**Change in volume per atom and distance to the site's neighbours: results for point defects in crystals that contain antimony**

For 8 point defects in crystals that contain antimony, we calculated change in volume per atom and distance to the site's neighbours with PET-OMAD-S in UPET. The results are in the table.

| crystal | crystal structure | defect | change in volume (%) | mean distance to neighbours (Å) |
|---|---|---|---|---|
| AlB2SbP2 | P3m1 | Ge-doped, cell of 24 atoms | -2.51 | 2.0769 |
| NiSb | NiAs type | Ge-doped, cell of 32 atoms | -1.19 | 2.5126 |
| AlGa2Sb2P | P3m1 | Zn-doped, cell of 24 atoms | -0.78 | 2.5669 |
| GaIn2SbAs2 | P3m1 | Hg-doped, cell of 24 atoms | 0.86 | 2.6503 |
| AuSb2 | Pa-3 | 25% Zn | -0.69 | 2.7523 |
| AlIn4Sb4As | R3m | Cd-doped, cell of 30 atoms | -0.24 | 2.7616 |
| GaSb | zinc blende | 25% Sn | 7.11 | 2.8220 |
| GaIn4Sb5 | R3m | 5% Te | 0.37 | 2.9135 |

Across the table, the distance to the site's neighbours ranges from 2.0769 Å for Ge-doped AlB2SbP2 to 2.9135 Å for GaIn4Sb5 with 5% Te. Where the change in volume per atom is larger, the distance to the site's neighbours is usually larger too.

Not all crystals follow this. Hg-doped GaIn2SbAs2 has a larger change in volume per atom than Cd-doped AlIn4Sb4As, 0.86 % against -0.24 %. Its distance to the site's neighbours, 2.6503 Å, is still smaller than the 2.7616 Å of Cd-doped AlIn4Sb4As. The 3 crystals that contain aluminium have a mean distance to the site's neighbours of 2.4685 Å. For the others, the mean is 2.7301 Å.